## Table of minimum direct gaps for crystals that contain aluminium

We calculated the minimum direct gaps of 9 crystals that contain aluminium with HSE06, using VASP, and collected the results in the table below. For the structures, we relied on a prior relaxation with r2SCAN. The mean atomic mass in the table comes straight from the formula, not from the calculations.

```
crystal	structure	mean atomic mass (u)	minimum direct gap (eV)
Ga3AlN4	C2/m	36.5	3.0
YSc2AlInN5	Imm2	39.1	2.1
Al2S3	I4_1md	30.0	4.3
Al3AsP2	P-4m2	36.3	2.2
Al2Ga2SbP3	Amm2	51.0	0.9
AlSb	wurtzite	74.4	1.6
Al3Ga2Sb5	R3m	82.9	1.3
Al3As2P	Cmc2_1	43.6	2.8
Sc2AlIn3N6	P2/m	45.4	2.3
```

Crystals with a larger minimum direct gap tend to have a lower mean atomic mass, though not in every case. For Al3As2P against Al3AsP2 it works the other way: the larger minimum direct gap belongs to Al3As2P (2.8 eV against 2.2 eV), but the mean atomic mass of Al3As2P is higher (43.6 u against 36.3 u).

Among the 3 crystals that contain antimony, the mean minimum direct gap comes to 1.3 eV. The other crystals reach a mean of 2.8 eV. Looking at the minimum direct gap, Al2S3 comes out on top with 4.3 eV, and Al2Ga2SbP3 comes last with 0.9 eV.